# Band gap, effective hole mass and effective electron mass of crystals of two elements

I ran vdW-DF-cx calculations in SIESTA for 6 crystals of two elements and collected their band gap, effective hole mass and effective electron mass in the table below. Structural relaxation was done separately, with PBEsol, before the calculations reported here. I derived the mean atomic mass from each formula. It is not an output of the calculations.

| crystal | band gap (eV) | mean atomic mass (u) | hole mass (mₑ) | electron mass (mₑ) |
|---|---|---|---|---|
| SiO2 (P4_12_12) | 5.707 | 20.03 | 1.797 | 0.573 |
| Ga2O3 (R-3c) | 2.681 | 37.49 | 1.374 | 0.224 |
| CO2 (P4_12_12) | 6.452 | 14.67 | 1.422 | 0.917 |
| Al2S3 (Cc) | 2.804 | 30.03 | 1.404 | 0.501 |
| GeO2 (P4_12_12) | 3.354 | 34.88 | 2.721 | 0.466 |
| Al2Se3 (Cc) | 1.982 | 58.18 | 1.079 | 0.196 |

I find the largest effective hole mass for GeO2, 2.721 mₑ, and the smallest effective hole mass for Al2Se3, 1.079 mₑ. In general, a larger band gap goes with a larger effective hole mass in this set, with some exceptions. Not every crystal fits. Compared with GeO2, CO2 has a larger band gap (6.452 eV versus 3.354 eV) but a smaller effective hole mass (1.422 mₑ versus 2.721 mₑ). The series CO2 1.422 mₑ, SiO2 1.797 mₑ, GeO2 2.721 mₑ changes one element down a group of the periodic table, and each step raises the effective hole mass.